Screening of point defects in crystals that contain selenium by maximum shift of a host atom and maximum gap near the Fermi level

The table below lists the maximum shift of a host atom and maximum gap near the Fermi level of 17 point defects in crystals that contain selenium, all calculated with LDA in CP2K 2026.2.

```json
[
  {"crystal": "Al8Te4SeS3", "crystal structure": "–", "defect": "Se-on-Te antisite (site 1 of 2), sheet, cell of 32 atoms", "max. shift of a host atom (Å)": 0.087, "max. gap near the Fermi level (eV)": 1.257},
  {"crystal": "Sn2SeS3", "crystal structure": "Pm", "defect": "Sn vacancy (next to 4 S and 2 Se), cell of 23 atoms", "max. shift of a host atom (Å)": 1.884, "max. gap near the Fermi level (eV)": 0.528},
  {"crystal": "ZrSe2", "crystal structure": "CdI2 type", "defect": "O interstitial, cell of 28 atoms", "max. shift of a host atom (Å)": 0.952, "max. gap near the Fermi level (eV)": 0.301},
  {"crystal": "Mg5ZnCdSe7", "crystal structure": "Imm2", "defect": "Se vacancy (site 2 of 7), cell of 27 atoms", "max. shift of a host atom (Å)": 1.061, "max. gap near the Fermi level (eV)": 0.633},
  {"crystal": "Sb2TeSeS", "crystal structure": "R3m", "defect": "Te-on-S antisite, cell of 35 atoms", "max. shift of a host atom (Å)": 0.151, "max. gap near the Fermi level (eV)": 0.308},
  {"crystal": "Ge2SeS", "crystal structure": "–", "defect": "Se vacancy, sheet, cell of 31 atoms", "max. shift of a host atom (Å)": 0.600, "max. gap near the Fermi level (eV)": 0.812},
  {"crystal": "MoSeS", "crystal structure": "P-6m2", "defect": "H interstitial, cell of 25 atoms", "max. shift of a host atom (Å)": 0.056, "max. gap near the Fermi level (eV)": 0.479},
  {"crystal": "Cd4Te3Se", "crystal structure": "R3m", "defect": "Cd vacancy (site 1 of 2), −3% biaxial strain in the (111) plane, cell of 31 atoms", "max. shift of a host atom (Å)": 0.390, "max. gap near the Fermi level (eV)": 0.521},
  {"crystal": "Mo4Te2Se5S", "crystal structure": "Pm", "defect": "S-on-Te antisite (site 1 of 2), cell of 24 atoms", "max. shift of a host atom (Å)": 0.058, "max. gap near the Fermi level (eV)": 0.546},
  {"crystal": "BiSb3Se6", "crystal structure": "–", "defect": "Bi-on-Sb antisite (site 1 of 3), sheet, cell of 20 atoms", "max. shift of a host atom (Å)": 0.078, "max. gap near the Fermi level (eV)": 0.598},
  {"crystal": "Mg4Te3Se", "crystal structure": "P3m1", "defect": "Mg vacancy (site 2 of 4), −1% biaxial strain in the (0001) plane, cell of 31 atoms", "max. shift of a host atom (Å)": 0.393, "max. gap near the Fermi level (eV)": 1.548},
  {"crystal": "Zn3SeS2", "crystal structure": "P3m1", "defect": "Se vacancy (site 1 of 2), cell of 35 atoms", "max. shift of a host atom (Å)": 0.536, "max. gap near the Fermi level (eV)": 1.359},
  {"crystal": "Ge3TeSeS", "crystal structure": "P3m1", "defect": "Se vacancy, cell of 23 atoms", "max. shift of a host atom (Å)": 0.821, "max. gap near the Fermi level (eV)": 0.349},
  {"crystal": "Zn2TeSe", "crystal structure": "R3m", "defect": "Te-on-Se antisite, +0.5% biaxial strain in the (0001) plane, cell of 28 atoms", "max. shift of a host atom (Å)": 0.149, "max. gap near the Fermi level (eV)": 0.647},
  {"crystal": "Zn3Cd3SeS5", "crystal structure": "P3m1", "defect": "Zn-on-Cd antisite (site 3 of 3), cell of 36 atoms", "max. shift of a host atom (Å)": 0.183, "max. gap near the Fermi level (eV)": 0.464},
  {"crystal": "Mo2TeSe3", "crystal structure": "P3m1", "defect": "Se-on-Mo antisite (next to 6 Se), cell of 24 atoms", "max. shift of a host atom (Å)": 0.238, "max. gap near the Fermi level (eV)": 0.260},
  {"crystal": "Pb4TeSeS2", "crystal structure": "C2/m", "defect": "Se vacancy, cell of 31 atoms", "max. shift of a host atom (Å)": 0.139, "max. gap near the Fermi level (eV)": 0.215}
]
```

Across this set, knowing the maximum shift of a host atom of a crystal says little about its maximum gap near the Fermi level.